### Calculated effective electron mass and effective hole mass of crystals of space group P3m1

For 13 crystals of space group P3m1, the effective electron mass and effective hole mass were calculated with AM05, using SIESTA. The table collects the results. The structures used here come from an earlier relaxation with PBEsol. The column of mean atomic masses is derived from the formulas rather than computed.

| crystal | electron mass (mₑ) | hole mass (mₑ) | mean atomic mass (u) |
|---|---|---|---|
| Mg8Hg4TeSe4S7 | 0.118 | 0.3 | 69.36 |
| AlGa3In2P6 | 0.177 | 0.3 | 54.30 |
| Mg8Hg4Te7Se4S | 0.078 | 0.2 | 93.25 |
| Zn4TeSe2S | 0.121 | 0.3 | 72.39 |
| Al2GaN3 | 0.285 | 0.7 | 27.62 |
| Mg4TeSe2S | 0.224 | 0.5 | 51.85 |
| Cs3BiSbBr9 | 0.366 | 1.0 | 103.47 |
| MgZn3O4 | 0.219 | 0.8 | 35.56 |
| Y2GaN3 | 0.287 | 2.2 | 48.26 |
| LaLuO3 | 1.103 | 1.1 | 72.38 |
| TiSiC2 | 0.460 | 1.2 | 24.99 |
| Zn2SeS | 0.143 | 0.4 | 60.45 |
| Sc2GaN3 | 0.317 | 3.4 | 33.61 |

As a rule, though not without exceptions, a larger effective hole mass goes with a larger effective electron mass in this table. Compare Sc2GaN3 with LaLuO3: a larger effective hole mass for Sc2GaN3 (3.4 mₑ against 1.1 mₑ) comes with a smaller effective electron mass (0.317 mₑ against 1.103 mₑ). The largest effective electron mass belongs to LaLuO3 (1.103 mₑ), the smallest effective electron mass to Mg8Hg4Te7Se4S (0.078 mₑ).